**Maximum shift of a host atom and density of states near the Fermi level of carbon interstitials in crystals that contain silicon**

The table lists maximum shift of a host atom and density of states near the Fermi level for 10 carbon interstitials in crystals that contain silicon. All values were calculated with r2SCAN in the unnamed plane-wave code.

```
crystal      crystal structure                                                                      defect  max. shift of a host atom (Å)  DOS within 0.4 eV of the Fermi level (states/eV per atom)
Si5C3                     P3m1                                            C interstitial, cell of 33 atoms                          0.993                                                       0.13
Si4GeC3                   Amm2                                            C interstitial, cell of 49 atoms                          0.910                                                       0.04
BaPtSi3                   I4mm                                            C interstitial, cell of 26 atoms                          0.458                                                       0.31
NiSi2                   I4/mcm   C interstitial, +0.8% biaxial strain in the (001) plane, cell of 25 atoms                          0.411                                                       0.27
BaSi2                CdI2 type                                            C interstitial, cell of 28 atoms                          0.358                                                       0.34
ZrTiSi4                   F222                                            C interstitial, cell of 37 atoms                          0.299                                                       0.29
ZrTi3Mo4Si8                 C2                                            C interstitial, cell of 33 atoms                          0.239                                                       0.55
Ni3PtSi4                    Pm                                            C interstitial, cell of 33 atoms                          0.239                                                       0.29
MoSiGe                    I4mm                                            C interstitial, cell of 28 atoms                          0.197                                                       0.19
CaSi2                     R-3m  C interstitial, −1.2% biaxial strain in the (0001) plane, cell of 49 atoms                          0.125                                                       0.15
```

The maximum shift of a host atom ranges from 0.125 Å for the C interstitial in CaSi2 to 0.993 Å for the C interstitial in Si5C3. Between the maximum shift of a host atom and the density of states near the Fermi level, this table shows no clear connection.